### Crystals of space group P31m that contain sulfur: lattice parameter a and Debye temperature

The table lists lattice parameter a and Debye temperature for 7 crystals of space group P31m that contain sulfur. All values were calculated with PBE in the unnamed code.

```
crystal         a (Å)  elastic Debye temperature (K)
Mg6Te2SeS3     7.3857                          257.5
Zn3Hg3Te2Se3S  7.4174                          181.2
Zn3Hg3TeSe3S2  7.2870                          189.2
Mg3Zn3TeSe3S2  7.1631                          258.9
Zn3Cd3TeSe3S2  7.2599                          220.0
Zn6Te2SeS3     7.0225                          272.2
Cd6TeSe2S3     7.5064                          189.6
```

On the whole, Debye temperature runs against lattice parameter a: where the lattice parameter a is larger, the Debye temperature tends to be lower. Compare Mg6Te2SeS3 with Zn3Hg3TeSe3S2. Mg6Te2SeS3 has the larger lattice parameter a, 7.3857 Å against 7.2870 Å, and still its Debye temperature of 257.5 K is higher than the 189.2 K of Zn3Hg3TeSe3S2.